Crystals of space group Cmmm: formation energy and net spin moment per atom

Below are 11 crystals of space group Cmmm. The columns give their formation energy and net spin moment per atom. These values come from PBEsol calculations in VASP. Mean atomic mass is taken from the formula. It is not part of the computed results.

```
crystal,formation energy (eV/atom),mean atomic mass (u),net moment per atom (μB)
Fe2CoRh,0.0141,68,2.09
Fe2CoNi,0.0068,57,1.77
FeNi7,-0.0306,58,0.86
NbMnO4,-2.2976,35,0.67
FeSnH2,0.4669,44,0.49
Mn3Co2PtGe6,-0.2107,76,0.43
FeCuH4,0.1776,21,0.29
MnAl4NiRu2,-0.5692,53,0.26
CeLuMgGe2,-0.6921,97,0.10
InFe2,0.2641,76,0.00
TlFe2,0.5867,105,0.00
```

No clear link between the net spin moment per atom and the formation energy appears in this table. TlFe2 has the highest formation energy in the table, at 0.5867 eV/atom. NbMnO4 has the lowest, at −2.2976 eV/atom. The mean formation energy is 0.2122 eV/atom for the 7 crystals that contain iron. It is −0.9424 eV/atom for the others.